Here are 9 films with (110) faces, each with its work function, surface energy and mean nearest-neighbour distance. None of these numbers is measured. They come from PBEsol calculations that I ran in SIESTA.

```
crystal	crystal structure	film	work function (eV)	surface energy (J/m²)	mean nearest-neighbour distance (Å)
CoNiCu2(110)	Pmmm	6.1 Å	4.94	2.328	2.39
LiAg2Sn(110)	Heusler	6.9 Å	4.09	0.942	2.76
Sn(110)	fcc	8.4 Å	3.96	0.522	3.16
LuAu(110)	CsCl type	7.4 Å	3.04	1.450	2.93
ZnCu(110)	CsCl type	6.2 Å	4.40	1.866	2.50
LiCuPd2(110)	Heusler	10.6 Å	4.49	1.599	2.52
ScAg(110)	CsCl type	4.8 Å	3.05	1.440	2.77
PtSn4(110)	Ccce	5.6 Å	4.31	0.730	2.69
TiN(110)	rock salt	7.5 Å	2.88	3.209	2.02
```

I see a general tendency for the mean nearest-neighbour distance to be smaller when the surface energy is higher. It is a tendency, not a law. LuAu(110) and PtSn4(110) break the pattern. With 1.450 J/m², LuAu(110) has the higher surface energy (against 0.730 J/m² for PtSn4(110)), while its mean nearest-neighbour distance of 2.93 Å is larger than the 2.69 Å of PtSn4(110). The 3 crystals that contain tin average 0.731 J/m² in surface energy. The remaining ones average 1.982 J/m².